The table lists the transverse speed of sound, longitudinal speed of sound and Poisson's ratio of 11 crystals of space group P-3m1, calculated with PET-OMAD-S in UPET.

| crystal | transverse speed of sound (km/s) | longitudinal speed of sound (km/s) | Poisson's ratio |
|---|---|---|---|
| Ba2SrHg3 | 1.35 | 2.420 | 0.2719 |
| SrHg2As2 | 1.48 | 2.966 | 0.3353 |
| Y3ZnTl2 | 1.68 | 3.328 | 0.3302 |
| ZnSn2Se3 | 1.80 | 3.649 | 0.3394 |
| Sn3TeSe2 | 1.90 | 3.473 | 0.2865 |
| Y3Zn2Tl | 1.99 | 3.715 | 0.2994 |
| Zn2PbN2 | 2.38 | 4.523 | 0.3090 |
| CaZn2As2 | 2.60 | 4.577 | 0.2616 |
| Al3Pt2 | 2.79 | 5.075 | 0.2831 |
| TiAl | 3.88 | 6.637 | 0.2406 |
| ZrMo3C2N2 | 4.38 | 7.808 | 0.2702 |

ZrMo3C2N2 has the highest transverse speed of sound in the table, at 4.38 km/s, and Ba2SrHg3 the lowest, at 1.35 km/s. Where the longitudinal speed of sound is higher, the transverse speed of sound is mostly higher too. ZnSn2Se3 departs from this tendency: its longitudinal speed of sound is higher than that of Sn3TeSe2 (3.649 km/s against 3.473 km/s), yet its transverse speed of sound is lower (1.80 km/s against 1.90 km/s).